Mean nearest-neighbour distance and formation energy for crystals of space group P-6m2

Here we collect 13 crystals of space group P-6m2. For each one the table gives the mean nearest-neighbour distance and formation energy, calculated with PW91 using SIESTA 5.4.2.

| crystal | mean nearest-neighbour distance (Å) | formation energy (eV/atom) |
|---|---|---|
| TaInO2 | 2.211 | −1.9174 |
| ZrNbN2 | 2.243 | −1.6465 |
| ZrHfN2 | 2.286 | −1.9515 |
| ZrGeN2 | 2.314 | −0.5738 |
| Ti2P4S | 2.368 | −0.1815 |
| Ti2P4Se | 2.390 | −0.1219 |
| Ti2P4Te | 2.429 | 0.0123 |
| Mg4As2S | 2.542 | −0.6049 |
| Ir4SiGe | 2.542 | −0.1547 |
| Cu6PtRh | 2.597 | −0.0122 |
| Sr2Cd5Pt5 | 2.873 | −0.5306 |
| K10N3Cl | 2.884 | −0.0137 |
| K10IN3 | 2.909 | −0.0125 |

The largest mean nearest-neighbour distance in the table belongs to K10IN3 (2.909 Å). The smallest mean nearest-neighbour distance belongs to TaInO2 (2.211 Å). Crystals with a larger mean nearest-neighbour distance tend to have a higher formation energy as well, though not in every case. The tendency does not hold for Sr2Cd5Pt5 and Ti2P4Te. The mean nearest-neighbour distance of Sr2Cd5Pt5 is 2.873 Å and that of Ti2P4Te is 2.429 Å, but the formation energy of Sr2Cd5Pt5 (−0.5306 eV/atom) is lower than that of Ti2P4Te (0.0123 eV/atom). Replacing one element by the next heavier member of its group raises the mean nearest-neighbour distance at each step: Ti2P4S 2.368 Å, Ti2P4Se 2.390 Å, Ti2P4Te 2.429 Å.